### Outward shift of the neighbours, maximum shift of a host atom and defect formation energy of selenium vacancies in crystals that contain sulfur

Here we have 12 selenium vacancies in crystals that contain sulfur, and the table gives their outward shift of the neighbours, maximum shift of a host atom and defect formation energy as we calculate them with PET-MAD-S 1.6+D3(BJ) in UPET.

| crystal | crystal structure | defect | mean outward shift of neighbours (Å) | max. shift of a host atom (Å) | defect formation energy (eV) |
|---|---|---|---|---|---|
| Hg2SeS | P-4m2 | Se vacancy, cell of 31 atoms | -0.71 | 0.7 | 1.950 |
| Ga7InSe7S | P3m1 | Se vacancy (site 4 of 7), cell of 47 atoms | -0.31 | 0.3 | 3.400 |
| Ga4Se3S | P3m1 | Se vacancy (site 1 of 3), cell of 31 atoms | -0.28 | 0.3 | 3.319 |
| Al4TeSe2S | P3m1 | Se vacancy (site 1 of 2), cell of 31 atoms | -0.27 | 0.3 | 3.937 |
| Al4SeS3 | P3m1 | Se vacancy, cell of 31 atoms | -0.26 | 0.3 | 3.273 |
| ZnCdSeS | P3m1 | Se vacancy, cell of 35 atoms | -0.24 | 1.2 | 3.932 |
| Sb2SeSI2 | P2_1/m | Se vacancy, cell of 23 atoms | -0.19 | 0.6 | 1.512 |
| WSeS | P-6m2 | Se vacancy, cell of 23 atoms | -0.08 | 0.1 | 3.166 |
| WMoSe2S2 | P3m1 | Se vacancy (next to 3 W), cell of 23 atoms | 0.02 | 0.0 | 3.220 |
| Mo3Se2S4 | – | Se vacancy, sheet, cell of 35 atoms | 0.05 | 0.1 | 2.375 |
| Zr2TiSe4S2 | P3m1 | Se vacancy (site 2 of 4), cell of 35 atoms | 0.13 | 0.1 | 3.297 |
| GeSnSe3S | P3m1 | Se vacancy (site 3 of 3), cell of 23 atoms | 0.18 | 0.2 | 0.917 |

If we compare any two crystals, the one with the larger maximum shift of a host atom most often has the smaller outward shift of the neighbours. The Se vacancy in ZnCdSeS breaks this: its maximum shift of a host atom is 1.2 Å against 0.3 Å for the Se vacancy in Ga7InSe7S, so it has the larger maximum shift of a host atom, yet its outward shift of the neighbours of -0.24 Å is larger than the -0.31 Å of the Se vacancy in Ga7InSe7S.

The Se vacancy in GeSnSe3S and the Se vacancy in WMoSe2S2 break the pattern too: the Se vacancy in GeSnSe3S has the larger maximum shift of a host atom (0.2 Å against 0.0 Å), yet its outward shift of the neighbours is larger, 0.18 Å against 0.02 Å. The outward shift of the neighbours runs from -0.71 Å for the Se vacancy in Hg2SeS up to 0.18 Å for the Se vacancy in GeSnSe3S.

We treat all defects as neutral, and we take their energies for atoms exchanged with the pure elements.